Crystals of space group P1 that contain nitrogen: band gaps

I ran r2SCAN+rVV10 calculations in VASP for 7 crystals of space group P1 that contain nitrogen. The table gives their band gaps. I took structures that had already been relaxed with PBEsol. Unlike the other columns, the mean atomic mass is fixed by the formula.

```
crystal	band gap (eV)	mean atomic mass (u)
Y2AlGa3N6	2.847	41.5
TiSi2GeN4O2	3.091	26.5
Ga6AsP3N2	1.794	51.2
Ga6As3PN2	1.393	58.5
Ti2SiGeN4O2	2.839	28.4
B4AsPN2	0.000	22.1
Y2Al3GaN6	2.719	34.4
```

The largest band gap belongs to TiSi2GeN4O2, with 3.091 eV. The smallest belongs to B4AsPN2, with 0.000 eV. Band gap and mean atomic mass don't seem to be related here in any clear way. Averaged over the 3 crystals that contain phosphorus, the band gap is 1.062 eV. For the rest it is 2.874 eV.